Each row gives one of 11 silver-doped crystals that contain selenium. The columns hold the substitution energy, distance to the site's neighbours and change in volume per atom, as calculated with PET-OMat-S in UPET.

```json
[
  {"crystal": "MgCu3Se2S2", "crystal structure": "P3m1", "defect": "Ag-doped, cell of 32 atoms", "substitution energy (eV)": 2.952, "mean distance to neighbours (Å)": 2.4841, "change in volume (%)": -0.2},
  {"crystal": "GaCuSe2", "crystal structure": "I-42d", "defect": "Ag-doped, cell of 32 atoms", "substitution energy (eV)": 0.230, "mean distance to neighbours (Å)": 2.6036, "change in volume (%)": 1.7},
  {"crystal": "MgZn4BeSe6", "crystal structure": "P3m1", "defect": "Ag-doped, cell of 36 atoms", "substitution energy (eV)": 1.669, "mean distance to neighbours (Å)": 2.6059, "change in volume (%)": 0.9},
  {"crystal": "MnGa2Se4", "crystal structure": "I-4", "defect": "Ag-doped, cell of 35 atoms", "substitution energy (eV)": 0.748, "mean distance to neighbours (Å)": 2.6612, "change in volume (%)": 0.4},
  {"crystal": "Al2CdSe4", "crystal structure": "I-4", "defect": "Ag-doped, cell of 35 atoms", "substitution energy (eV)": 1.249, "mean distance to neighbours (Å)": 2.6838, "change in volume (%)": 0.0},
  {"crystal": "Hg4TeSe3", "crystal structure": "P3m1", "defect": "Ag-doped, cell of 32 atoms", "substitution energy (eV)": 0.263, "mean distance to neighbours (Å)": 2.7156, "change in volume (%)": -1.1},
  {"crystal": "ZnCdTeSe", "crystal structure": "R3m", "defect": "Ag-doped, cell of 28 atoms", "substitution energy (eV)": 1.161, "mean distance to neighbours (Å)": 2.7400, "change in volume (%)": 0.8},
  {"crystal": "CdSe", "crystal structure": "rock salt", "defect": "Ag-doped, cell of 32 atoms", "substitution energy (eV)": 1.104, "mean distance to neighbours (Å)": 2.8801, "change in volume (%)": -0.6},
  {"crystal": "SnSe", "crystal structure": "rock salt", "defect": "Ag-doped, cell of 32 atoms", "substitution energy (eV)": 0.625, "mean distance to neighbours (Å)": 2.9711, "change in volume (%)": -1.6},
  {"crystal": "SnPb5Se6", "crystal structure": "P2/m", "defect": "Ag-doped, cell of 24 atoms", "substitution energy (eV)": 1.180, "mean distance to neighbours (Å)": 2.9733, "change in volume (%)": -2.6},
  {"crystal": "Ge3SnTe3Se", "crystal structure": "Pm", "defect": "Ag-doped, cell of 32 atoms", "substitution energy (eV)": 0.402, "mean distance to neighbours (Å)": 3.0843, "change in volume (%)": -1.9}
]
```

Sorting by change in volume per atom roughly sorts by distance to the site's neighbours in the opposite direction. The match is not exact. Ag-doped ZnCdTeSe has a larger change in volume per atom than Ag-doped MgCu3Se2S2, at 0.8 % against -0.2 %. Yet its distance to the site's neighbours is larger, at 2.7400 Å against 2.4841 Å. The 3 crystals that contain tin have a mean change in volume per atom of -2.0 %. The others have a mean of 0.2 %.

All defects here carry no charge. Atoms are exchanged with the pure elements in computing their energies.